## Calculated distance to the site's neighbours and change in volume per atom of point defects in crystals that contain germanium

For 9 point defects in crystals that contain germanium, the distance to the site's neighbours and change in volume per atom were obtained from MS2 calculations in GPAW and are collected in the following table.

| crystal | crystal structure | defect | mean distance to neighbours (Å) | change in volume (%) |
|---|---|---|---|---|
| Si4Ge7Sn | P3m1 | 25% P | 2.482 | -0.511 |
| PtGeO3 | Cc | 16.7% Ga | 2.014 | 0.028 |
| Ge | P6_3/mmc | 3.12% P | 2.434 | 0.120 |
| SiGe7 | P3m1 | 14.3% Ga | 2.470 | 0.382 |
| SiGe5 | P6_3mc | Mn-doped, cell of 36 atoms | 2.445 | 0.543 |
| SiGeO4 | Cmmm | 25% Ga, −2.25% biaxial strain in the (001) plane | 1.925 | 0.676 |
| SiGe3 | P3m1 | 16.7% As | 2.455 | 1.312 |
| Si2GeC3 | P3m1 | Ga-doped, cell of 24 atoms | 2.059 | 1.315 |
| CoGe | P2_13 | 25% Cu | 2.641 | 3.539 |

The smallest change in volume per atom is obtained for Si4Ge7Sn with 25% P, with -0.511 %, and the largest for CoGe with 25% Cu, with 3.539 %. The change in volume per atom does not vary in any systematic way with the distance to the site's neighbours for these crystals. Although Si4Ge7Sn with 25% P and SiGe3 with 16.7% As have nearly equal values of the distance to the site's neighbours, 2.482 Å and 2.455 Å, the change in volume per atom is -0.511 % for Si4Ge7Sn with 25% P and 1.312 % for SiGe3 with 16.7% As.